For 18 crystals of space group Pm-3m, Young's modulus and mean nearest-neighbour distance were calculated with r2SCAN using the unnamed code and are tabulated below.

```
crystal     Young's modulus (GPa)  mean nearest-neighbour distance (Å)
La4Bi3Sb                     75.6                               3.3179
Sr4Te3S                      60.5                               3.2835
Sr4TeS3                      74.9                               3.1193
SnPb3S4                      80.3                               2.9707
Cs3RbF4                      29.4                               2.9671
Sn3PbS4                      81.5                               2.9271
La3YN                        72.5                               2.8373
La3InN                      111.5                               2.7824
Ca3SiN                      103.1                               2.5902
Y3CuN                        94.2                               2.5637
Y3InN4                      285.3                               2.4244
Ti4Fe8SnC3                   89.0                               2.3530
YGa3N4                      295.9                               2.2314
TaW3C4                      451.2                               2.1936
NbSi3N4                     197.9                               2.1560
Ti4C3N                      500.2                               2.1505
Ti3NbN4                     505.4                               2.1424
LaB6                        334.7                               1.8599
```

The largest mean nearest-neighbour distance belongs to La4Bi3Sb, at 3.3179 Å. The smallest mean nearest-neighbour distance belongs to LaB6, at 1.8599 Å. In most cases a crystal with a larger mean nearest-neighbour distance has a lower Young's modulus. The trend does not hold for La4Bi3Sb and Cs3RbF4. La4Bi3Sb has the larger mean nearest-neighbour distance, 3.3179 Å against 2.9671 Å, but its Young's modulus is higher, 75.6 GPa against 29.4 GPa. The tendency fails for SnPb3S4 and La3YN too: although the mean nearest-neighbour distance of SnPb3S4 (2.9707 Å) is larger than that of La3YN (2.8373 Å), its Young's modulus (80.3 GPa) is higher than that of La3YN (72.5 GPa). The mean nearest-neighbour distance hardly separates NbSi3N4 (2.1560 Å) from Ti3NbN4 (2.1424 Å), while the Young's modulus does, at 197.9 GPa and 505.4 GPa.